We have now calculated the formation energy, density and volume per atom for 17 crystals of space group Cm that contain carbon, using PET-MAD-S 1.6 in UPET 0.3.1, and the results are collected in the table.

| crystal | formation energy (eV/atom) | density (g/cm³) | volume per atom (Å³) |
|---|---|---|---|
| Ge2Pb3C | 0.72 | 7.899 | 27.3 |
| GePb2C | 0.90 | 8.472 | 24.5 |
| Si4Ge5Sn2C | 0.24 | 4.699 | 21.3 |
| Si3Ge2PbC2 | 0.34 | 5.177 | 18.5 |
| Al8Si2GeC3 | 0.10 | 2.845 | 15.9 |
| Si2GeSn2C3 | 0.58 | 5.314 | 15.7 |
| Si5GeC2 | 0.43 | 3.250 | 15.1 |
| Zr2NbCN2 | -1.17 | 6.824 | 12.8 |
| ZrHf3Si4C8 | -0.22 | 6.827 | 12.7 |
| Si4GeC3 | 0.15 | 3.664 | 12.5 |
| Si3PbC4 | 0.33 | 5.773 | 12.2 |
| Si3C2 | 0.05 | 3.030 | 11.9 |
| Si2Ge3C5 | 0.28 | 4.862 | 11.4 |
| HfTa2Nb3C6 | -0.80 | 10.839 | 11.4 |
| Ta4WMoC2N4 | -0.72 | 13.190 | 11.4 |
| TaNbC2 | -0.72 | 11.028 | 11.2 |
| Ta2Nb3CN4 | -1.20 | 10.705 | 11.0 |

Of the crystals in the table, Ge2Pb3C has the largest volume per atom, at 27.3 Å³, and Ta2Nb3CN4 the smallest, at 11.0 Å³. Where the formation energy is higher, the volume per atom is usually larger too.

A case that breaks the pattern is Si2Ge3C5 next to Zr2NbCN2. Its formation energy is higher, 0.28 eV/atom compared with -1.17 eV/atom, and still its volume per atom is smaller, 11.4 Å³ compared with 12.8 Å³. The same happens with Si5GeC2 and Si4Ge5Sn2C. At 0.43 eV/atom, Si5GeC2 has the higher formation energy (0.24 eV/atom for Si4Ge5Sn2C), and still its volume per atom of 15.1 Å³ is smaller than the 21.3 Å³ found for Si4Ge5Sn2C.